What follows is a table of 9 crystals of two elements together with their band gaps. The values are not measured but calculated, using r2SCAN+D3(BJ) as implemented in the unnamed plane-wave code. All structures had first been relaxed with PBE+D3(BJ), and the present calculations were carried out on these relaxed structures. The column of mean atomic masses is derived from the formulae and does not depend on the calculations.

| crystal | mean atomic mass (u) | band gap (eV) |
|---|---|---|
| HfCl4 (C2/c) | 64.1 | 4.25 |
| WTe2 (Pmn2_1) | 146.3 | 0.00 |
| TiCl4 (C2/c) | 37.9 | 2.64 |
| AsF5 (I4/m) | 28.3 | 4.69 |
| BiF5 (I4/m) | 50.7 | 2.59 |
| WSe2 (P6_3/mmc) | 113.9 | 0.99 |
| SnS2 (P6_3mc) | 60.9 | 1.37 |
| Sb8Te9 (R-3m) | 124.9 | 0.00 |
| As8Te9 (R-3m) | 102.8 | 0.00 |

Comparing the mean atomic mass with the band gap, one finds that a higher mean atomic mass goes with a smaller band gap in most of the table. Compare HfCl4 and BiF5. Although the mean atomic mass of HfCl4 is higher (64.1 u against 50.7 u), its band gap (4.25 eV) is larger than the 2.59 eV of BiF5. A mean band gap of 0.00 eV is found for the 3 crystals that contain tellurium, and of 2.75 eV for the rest.